Crystals that contain phosphorus: shear modulus, density, volume per atom and elastic constant C12

The table below gives the shear modulus, density, volume per atom and elastic constant C12 for 6 crystals that contain phosphorus. All numbers come from AM05 calculations run in VASP.

```
crystal	structure	shear modulus (GPa)	density (g/cm³)	volume per atom (Å³)	C12 (GPa)
Ca3Ag3AsP2	P-62m	45.99	5.4	19.66	39
B3PN2	I-4m2	254.09	3.3	7.58	50
LaP	rock salt	45.99	5.3	26.75	26
In4Sb3P	P-43m	23.20	5.5	32.42	35
TiP	rock salt	88.72	4.4	14.91	40
GaP	wurtzite	53.17	4.2	20.11	51
```

In most cases, a higher elastic constant C12 goes with a lower density. The trend does not hold for Ca3Ag3AsP2 and LaP. Ca3Ag3AsP2 has an elastic constant C12 of 39 GPa, while LaP has 26 GPa. However, Ca3Ag3AsP2 has a density of 5.4 g/cm³, which is higher than the 5.3 g/cm³ of LaP.